Listed are 11 crystals of space group P-4m2 with their band gaps, as calculated with SCAN in VASP. Structures had previously been relaxed with PBEsol. Mean atomic mass is fixed by the formula and needs no calculation.

| crystal | band gap (eV) | mean atomic mass (u) |
|---|---|---|
| ZrHfO4 | 4.82 | 55.62 |
| Zr3HfO8 | 4.67 | 48.35 |
| ScNbO4 | 2.25 | 33.64 |
| YNbO4 | 2.08 | 40.97 |
| LaNbO4 | 1.77 | 49.30 |
| SiGe2Sn | 0.21 | 73.01 |
| ZrSnS4 | 0.00 | 56.36 |
| TiCo8Mo3 | 0.00 | 67.27 |
| La2CuIrSb4 | 0.00 | 127.58 |
| La2CoCuSb4 | 0.00 | 110.92 |
| Ca3Zr3Sn2C2 | 0.00 | 65.53 |

In the series ScNbO4 2.25 eV, YNbO4 2.08 eV, LaNbO4 1.77 eV, where one element moves down a group of the periodic table, the band gap falls at each step. Crystals with a higher mean atomic mass generally have a smaller band gap. The tendency does not hold for ZrHfO4 and YNbO4: the mean atomic mass of ZrHfO4 is higher (55.62 u against 40.97 u), while its band gap is larger (4.82 eV against 2.08 eV).